**Computed lattice parameter c and maximum zone-centre phonon frequency without LO shift of crystals of space group Pmmm that contain boron**

We calculate the lattice parameter c and maximum zone-centre phonon frequency without LO shift of 9 crystals of space group Pmmm that contain boron with MACE-MPA-0, using MACE, and collect the results in the table below.

```
crystal  c (Å)  max. phonon at Γ, no LO shift (cm⁻¹)
VMoB4    5.255                                 906.0
VMnB4    5.137                                 906.0
TaAlB4   5.285                                 815.0
VAlB4    5.167                                 862.5
NbAlB4   5.253                                 802.5
NbMoB4   5.388                                 757.5
TaMoB4   5.338                                 771.5
InGeB4   5.305                                 541.7
AgGeB4   5.278                                 519.3
```

- NbMoB4 gives the largest lattice parameter c, 5.388 Å. At the other end, VMnB4 gives 5.137 Å.
- Crystals with a larger lattice parameter c mostly have a lower maximum zone-centre phonon frequency without LO shift.
- TaMoB4 departs from this tendency. Its lattice parameter c is larger than that of AgGeB4 (5.338 Å against 5.278 Å), but its maximum zone-centre phonon frequency without LO shift is higher (771.5 cm⁻¹ against 519.3 cm⁻¹).
- Grouping the 3 crystals that contain vanadium gives a mean lattice parameter c of 5.186 Å. Outside this group the mean is 5.308 Å.